The table covers 11 crystals of space group Cm that contain nitrogen. Each row gives the density, band gap, mean nearest-neighbour distance and formation energy as calculated with PBE in Quantum ESPRESSO.

<table>
<tr><th>crystal</th><th>density (g/cm³)</th><th>band gap (eV)</th><th>mean nearest-neighbour distance (Å)</th><th>formation energy (eV/atom)</th></tr>
<tr><td>Y2Sc3AlN6</td><td>4.806</td><td>0.3</td><td>2.2098</td><td>−1.604</td></tr>
<tr><td>W3Mo5N8</td><td>11.677</td><td>0.0</td><td>2.1634</td><td>−0.352</td></tr>
<tr><td>WMo7N8</td><td>9.918</td><td>0.0</td><td>2.1526</td><td>−0.407</td></tr>
<tr><td>Al2In4P3N3</td><td>4.775</td><td>0.0</td><td>2.1428</td><td>−0.171</td></tr>
<tr><td>Sc2Al3InN6</td><td>4.921</td><td>1.7</td><td>2.1009</td><td>−1.032</td></tr>
<tr><td>Al6AsN5</td><td>3.434</td><td>0.0</td><td>1.9523</td><td>−0.982</td></tr>
<tr><td>Al6PN5</td><td>3.014</td><td>0.6</td><td>1.9434</td><td>−1.077</td></tr>
<tr><td>NaSiGeN3</td><td>3.929</td><td>2.9</td><td>1.8657</td><td>−0.606</td></tr>
<tr><td>KAgN2O4</td><td>2.601</td><td>2.2</td><td>1.5649</td><td>−0.553</td></tr>
<tr><td>NaAgN2O4</td><td>3.033</td><td>1.9</td><td>1.5259</td><td>−0.515</td></tr>
<tr><td>LiAgN2O4</td><td>3.303</td><td>1.6</td><td>1.4833</td><td>−0.518</td></tr>
</table>

There is a tendency for the density to be higher where the mean nearest-neighbour distance is larger. The trend breaks for Y2Sc3AlN6 and WMo7N8. Although Y2Sc3AlN6 has the larger mean nearest-neighbour distance of the two (2.2098 Å and 2.1526 Å), its density is lower, at 4.806 g/cm³ against 9.918 g/cm³. For LiAgN2O4 1.4833 Å, NaAgN2O4 1.5259 Å, KAgN2O4 1.5649 Å, where only one element moves down the group, the mean nearest-neighbour distance goes up each time. WMo7N8 and Al2In4P3N3 have nearly the same mean nearest-neighbour distance (2.1526 Å and 2.1428 Å), but clearly different densities: 9.918 g/cm³ and 4.775 g/cm³.